## Calculated elastic constant C11 and elastic constant C12 for crystals that contain tin

The table below lists the elastic constant C11 and elastic constant C12 of 11 crystals that contain tin, all calculated with PET-MAD-S 1.6+D3(BJ) in UPET 0.3.1.

```
crystal     structure  C11 (GPa)  C12 (GPa)
SnSiO4        P-42_1m        319     182.70
Sn3N4          P6_3/m        146     112.14
Zn4SnSe2S3        R3m         90      41.36
CdAg2SnTe4      I-42m         50      40.06
TiSn3Se4S4       P3m1        119      37.54
TiSnSe4          P3m1        116      33.20
MgSn2Br6        P-31m         45      25.00
SnPbP2            R3m         76      23.18
SnPbAsP           R3m         69      22.94
SnPbSbP           R3m         54      20.63
SnPbBiP           R3m         45      18.08
```

Take SnPbAsP 69 GPa, SnPbSbP 54 GPa, SnPbBiP 45 GPa. Only one element is replaced each time, by the next one down the same group, and the elastic constant C11 goes down at each step. The elastic constant C12 and the elastic constant C11 mostly move together in this table, with a higher elastic constant C12 usually meaning a higher elastic constant C11.

The tendency does not hold for CdAg2SnTe4 and SnPbP2. Although CdAg2SnTe4 has a higher elastic constant C12 (40.06 GPa against 23.18 GPa), its elastic constant C11 (50 GPa) is lower than that of SnPbP2 (76 GPa). MgSn2Br6 and SnPbSbP go against the trend as well. The elastic constant C12 of MgSn2Br6 is higher (25.00 GPa compared with 20.63 GPa), but its elastic constant C11 (45 GPa) is lower than that of SnPbSbP (54 GPa). Calculations of this sort don't establish that each crystal can be made, and some of them exist only on paper.